A survey of crystals of the CsCl type by calculated lattice parameter a and bulk modulus

The table below collects the calculated lattice parameter a and bulk modulus of 6 crystals of the CsCl type, obtained with r2SCAN in the unnamed plane-wave code. The mean atomic mass in the table is not a result of the calculations but follows from the formula.

```
crystal  mean atomic mass (u)  a (Å)  bulk modulus (GPa)
RbAu                      141  4.097                  16
GdRh                      130  3.446                 109
LuPd                      141  3.418                 109
ScAu                      121  3.385                 116
AuZn                      131  3.149                 135
GaNi                       64  2.878                 176
```

Across the table, the bulk modulus is highest for GaNi (176 GPa) and lowest for RbAu (16 GPa). A higher bulk modulus is, for the most part, accompanied by a smaller lattice parameter a.